Distance to the site's neighbours and change in volume per atom of point defects in crystals that contain oxygen

The distance to the site's neighbours and change in volume per atom tabulated here were calculated for 14 point defects in crystals that contain oxygen. The calculations used MACE-MPA-0 and were run in MACE 0.3.16.

| crystal | crystal structure | defect | mean distance to neighbours (Å) | change in volume (%) |
|---|---|---|---|---|
| Ba2I2O | Ibam | 25% Se | 3.75 | −3.681 |
| ZrHfO4 | Pban | Ta-doped, cell of 24 atoms | 2.20 | −1.563 |
| BaSnO3 | cubic perovskite | Ca-doped, cell of 40 atoms | 2.91 | −0.974 |
| Hf5N5O2 | C2/m | V-doped, cell of 36 atoms | 2.15 | −0.876 |
| Cu2O | Cmme | N-doped, +2.4% biaxial strain in the (110) plane, cell of 24 atoms | 1.83 | −0.123 |
| Mg2Pd3O8 | P6_3mc | Ir-doped, cell of 26 atoms | 2.01 | 0.602 |
| TiSi2GeO8 | Immm | F-doped, cell of 36 atoms | 2.05 | 0.828 |
| Ga2NiO4 | R3m | Fe-doped, cell of 28 atoms | 2.00 | 0.988 |
| Ba2ZrTiO6 | Fm-3m | 8.33% N | 2.09 | 2.009 |
| La2CuO4 | I4/mmm | P-doped, cell of 35 atoms | 2.23 | 2.206 |
| Hf3SiO8 | Immm | Nb-doped, cell of 48 atoms | 2.03 | 2.641 |
| Al5HO8 | P6_3mc | Sn-doped, cell of 28 atoms | 2.11 | 5.142 |
| Mg2Al3GaO8 | Cm | Sn-doped, cell of 28 atoms | 2.26 | 5.417 |
| Ca2CuO3 | Immm | S-doped, cell of 30 atoms | 2.17 | 6.250 |

The change in volume per atom ranges from −3.681 % for Ba2I2O with 25% Se up to 6.250 % for S-doped Ca2CuO3. The distance to the site's neighbours and the change in volume per atom do not appear to be related in any consistent way here.